In Quantum ESPRESSO, we ran AM05 calculations on 9 crystals of space group P-3m1. The table holds the resulting Fermi velocity, density of states near the Fermi level and density.

```
crystal  mean Fermi velocity (×10⁵ m/s)  DOS within 0.2 eV of the Fermi level (states/eV per atom)  density (g/cm³)
FeCoNi2                             3.0                                                        1.0              9.2
FeNi2Pt                             3.0                                                        1.1             12.7
TiTaN2                              3.6                                                        0.5             10.5
TaNbN2                              4.5                                                        0.3             11.8
HfTaN2                              5.0                                                        0.4             14.4
Al2CuPd                             8.2                                                        0.4              5.9
Al2CuPt                             8.6                                                        0.4              8.2
Al2CuAu                             9.7                                                        0.4              8.0
Al2CuAg                            10.0                                                        0.4              5.7
```

As a tendency, a crystal with a higher Fermi velocity has a lower density. HfTaN2 and FeCoNi2 go against this tendency. The Fermi velocity is 5.0 ×10⁵ m/s for HfTaN2 and 3.0 ×10⁵ m/s for FeCoNi2, so it is higher for HfTaN2, but the density of HfTaN2 is higher: 14.4 g/cm³ compared with 9.2 g/cm³.